## Data set: crystals of space group Ima2 that contain fluorine and their lattice parameter c, lattice parameter b and maximum atomic spin moment

Each row of the table is one of 8 crystals of space group Ima2 that contain fluorine. The columns give lattice parameter c, lattice parameter b and maximum atomic spin moment, calculated with PBE+U and the program VASP 6.6.1.

```
crystal    c (Å)  b (Å)  max. spin moment of an atom (μB)
Na2CaFeF7  7.921   7.65                              4.44
Li2CdFeF7  7.769   6.96                              4.43
FeCoAg2F7  7.456   7.89                              4.40
Na2CaCoF7  7.864   7.58                              3.28
Na2CrCdF7  7.769   7.70                              2.92
MgCrTl2F7  7.700   8.45                              2.91
Li2CrCdF7  7.720   6.97                              2.90
Li2InCoF7  7.893   6.97                              2.78
```

Of all the crystals, Na2CaFeF7 has the largest maximum atomic spin moment, with 4.44 μB. At the other end stands Li2InCoF7, with 2.78 μB. We look for a trend between the maximum atomic spin moment and the lattice parameter c. This table shows none. Consider only the 3 crystals that contain iron. Their mean maximum atomic spin moment comes to 4.42 μB. The remaining crystals give a mean of 2.96 μB.